Computed minimum direct gap and mean nearest-neighbour distance of films with (001) faces

We calculated the minimum direct gap and mean nearest-neighbour distance of 7 films with (001) faces. The method was PBEsol, and the program was VASP 6.6.1. The results are in the table.

```
crystal         crystal structure                    film  minimum direct gap (eV)  mean nearest-neighbour distance (Å)
Zr3Sn2O10(001)                  –  8 Å, Sn at the surface                    1.603                               2.0118
NaSbO2(001)                  C2/c                  10.9 Å                    1.538                               2.0646
InAgCl2(001)                    –  9 Å, Ag at the surface                    1.987                               2.6261
Ta2O5(001)                   C2/c                   8.0 Å                    2.978                               1.8475
CdSe2O5(001)                 C2/c                   5.2 Å                    3.294                               1.7696
RhSbS(001)                  P2_13                  12.0 Å                    0.294                               2.4001
WPbO4(001)                 I4_1/a                  11.9 Å                    3.001                               1.9178
```

- CdSe2O5(001) had the largest minimum direct gap in the table, 3.294 eV. RhSbS(001) had the smallest, 0.294 eV.
- We saw a tendency in the table. Where the mean nearest-neighbour distance was larger, the minimum direct gap was mostly smaller.
- Compare InAgCl2(001) with NaSbO2(001). The mean nearest-neighbour distance of InAgCl2(001) was 2.6261 Å, that of NaSbO2(001) was 2.0646 Å. The minimum direct gap came to 1.987 eV and 1.538 eV. So the minimum direct gap of InAgCl2(001) was larger, against the tendency.